Below are 18 crystals of space group I4/mmm. For each, elastic constant C11, bulk modulus and elastic constant C33 were computed with PBEsol in the unnamed plane-wave code.

\begin{tabular}{lrrr}
\hline
crystal & C11 (GPa) & bulk modulus (GPa) & C33 (GPa) \\
\hline
Na5BrCl4 & 42.8 & 24.6 & 52.5 \\
Ca2Sb & 65.4 & 37.1 & 97.8 \\
Cd5Te4Se & 87.0 & 57.6 & 97.0 \\
Ba2Fe2Se2OF2 & 124.1 & 68.4 & 77.6 \\
ScAu2 & 167.8 & 139.4 & 257.2 \\
Ti3Cu2 & 185.8 & 136.7 & 172.2 \\
Nb4Sn3 & 225.5 & 148.6 & 230.6 \\
Ta3Pd2 & 264.4 & 218.9 & 288.0 \\
ThFe2Si2 & 283.5 & 168.2 & 242.3 \\
V7Ni & 293.1 & 205.2 & 312.0 \\
V8Au & 298.6 & 202.4 & 300.1 \\
ZrCo2Si2 & 332.1 & 200.5 & 349.9 \\
Lu3InN4 & 354.2 & 181.5 & 336.2 \\
YSc4N5 & 401.9 & 198.9 & 405.4 \\
TiMo8 & 457.1 & 258.8 & 464.6 \\
Zr3C2N & 482.5 & 248.6 & 530.7 \\
HfTi2C3 & 498.7 & 254.5 & 549.0 \\
Ti2VC3 & 538.9 & 286.0 & 610.8 \\
\hline
\end{tabular}

- Crystals with a higher elastic constant C33 tend to have a higher bulk modulus.
- YSc4N5 and Ta3Pd2 go against this. YSc4N5 has the higher elastic constant C33 (405.4 GPa against 288.0 GPa) but the lower bulk modulus (198.9 GPa against 218.9 GPa).
- A further exception: Ca2Sb has a higher elastic constant C33 than Ba2Fe2Se2OF2 (97.8 GPa vs. 77.6 GPa), but its bulk modulus is lower (37.1 GPa vs. 68.4 GPa).
- No crystal in the table exceeds Ti2VC3 in bulk modulus, at 286.0 GPa. None falls below Na5BrCl4, at 24.6 GPa.